### Calculated densities of states near the Fermi level for crystals that contain cobalt

In this section we look at 6 crystals that contain cobalt, whose densities of states near the Fermi level were calculated with PBEsol in Elk 10.4.9 and are given in the table below. The crystal structures used here had been relaxed beforehand with r2SCAN. The mean atomic mass listed in the table follows from the formula of each crystal and does not depend on the calculations.

```
crystal             DOS within 0.2 eV of the Fermi level (states/eV per atom)  mean atomic mass (u)
CoGe2 (I4/mcm)                                                           0.43                    68
TaCo6W (P4/mmm)                                                          0.95                    90
GaCo (CsCl type)                                                         0.71                    64
AlCo (CsCl type)                                                         0.42                    43
CsCoCl3 (P6_3/mmc)                                                       0.90                    60
CoSi2 (fluorite)                                                         0.34                    38
```

Of the crystals in the table, TaCo6W has the highest density of states near the Fermi level, 0.95 states/eV per atom, and CoSi2 the lowest, 0.34 states/eV per atom. On the whole, crystals with a higher density of states near the Fermi level also tend to have a higher mean atomic mass, although the trend is not without exceptions. CsCoCl3 is one case that doesn't fit. Its density of states near the Fermi level of 0.90 states/eV per atom is higher than the 0.43 states/eV per atom of CoGe2. Its mean atomic mass of 60 u is lower than the 68 u of CoGe2.